# Results for crystals of four elements: formation energy, mean nearest-neighbour distance and density

The table lists 6 crystals of four elements with their formation energy, mean nearest-neighbour distance and density. All values were calculated with PET-OMAD-S in UPET 0.3.1.

| crystal | structure | formation energy (eV/atom) | mean nearest-neighbour distance (Å) | density (g/cm³) |
|---|---|---|---|---|
| AlGa4As2P3 | Cm | −0.3917 | 2.375 | 4.3 |
| Al3GaSb2As2 | Fmm2 | −0.2324 | 2.526 | 4.4 |
| Cs2SnI5Br | I4mm | −1.1284 | 3.076 | 4.9 |
| CaZn2SbP | Pmmm | −0.3875 | 2.580 | 4.9 |
| NaScZn4N4 | P2/m | −0.3946 | 2.064 | 5.7 |
| ZrTaNb2N4 | R-3m | −1.3629 | 2.190 | 9.9 |

Crystals with a higher formation energy tend to have a lower density. The rule is not strict. Compare Al3GaSb2As2 and AlGa4As2P3. The formation energy of Al3GaSb2As2 is higher, at −0.2324 eV/atom against −0.3917 eV/atom. Yet its density is higher: 4.4 g/cm³ against 4.3 g/cm³. Among these crystals, the density of ZrTaNb2N4 is highest, namely 9.9 g/cm³. That of AlGa4As2P3 is lowest, namely 4.3 g/cm³.